**Calculated density, formation energy and volume per atom for a set of crystals that contain sulfur**

Here we give the density, formation energy and volume per atom for 13 crystals that contain sulfur. These are calculated values, obtained with optPBE-vdW in VASP.

\begin{tabular}{lrrrr}
\hline
crystal & structure & density (g/cm³) & formation energy (eV/atom) & volume per atom (Å³) \\
\hline
Ag2C2SN2O & Pm & 3.567 & -0.0765 & 18.378 \\
Au2C2SN2O & Pm & 5.338 & 0.0199 & 19.210 \\
CrCo2S4 & P-42m & 3.618 & -0.5897 & 19.548 \\
Ta3NbS8 & R3m & 6.063 & -1.2000 & 20.363 \\
Zn3Be2Se4S & I-4m2 & 4.534 & -0.7966 & 20.585 \\
CrCoCuS4 & P222 & 3.461 & -0.5385 & 20.746 \\
Hf5Se3S & Cm & 10.163 & -0.9981 & 21.085 \\
CrCu2S4 & P-42m & 3.456 & -0.5013 & 21.092 \\
TiMoTe2S2 & P-6m2 & 5.611 & -0.6697 & 22.843 \\
Hf2TiSe4S2 & P-3m1 & 6.010 & -1.3705 & 24.096 \\
Sn2SeS3 & R-3m & 4.507 & -0.4576 & 25.335 \\
Sn2TeS3 & R-3m & 4.713 & -0.3779 & 27.083 \\
GaIn3Te2S4 & Cm & 4.246 & -0.5705 & 31.195 \\
\hline
\end{tabular}

- The formation energy and the volume per atom appear to vary independently here.
- At the two ends of the volume per atom range stand GaIn3Te2S4, at the top with 31.195 Å³, and Ag2C2SN2O, at the bottom with 18.378 Å³.
- Mean volume per atom: 27.040 Å³ for the 3 crystals that contain tellurium, 21.044 Å³ for all others.